## Table of density and volume per atom for crystals with the rock-salt structure

The following table summarises density and volume per atom for 12 crystals with the rock-salt structure. The values were computed in VASP 6.6.1 at the PBE level. The mean atomic mass follows directly from the formula of each crystal and is not a calculated result.

```
crystal  density (g/cm³)  volume per atom (Å³)  mean atomic mass (u)
ZrC                  6.6                  13.1                 51.62
ZrN                  7.2                  12.1                 52.62
LaBi                 7.8                  36.9                173.94
GaCd                 6.3                  23.9                 91.07
ErS                  7.6                  21.6                 99.66
BeSn                 5.8                  18.2                 63.86
BP                   3.4                  10.1                 20.89
ZnAl                 4.1                  18.6                 46.18
InHg                 9.0                  29.2                157.70
YS                   4.8                  21.1                 60.48
AuBi                12.8                  26.2                202.97
SbC                  7.6                  14.6                 66.89
```

The volume per atom is largest for LaBi, with 36.9 Å³, and smallest for BP, with 10.1 Å³. A higher mean atomic mass mostly goes with a larger volume per atom. An exception is seen for ZrN and ZnAl: ZrN has the higher mean atomic mass of the two (52.62 u against 46.18 u), yet its volume per atom is smaller (12.1 Å³ against 18.6 Å³).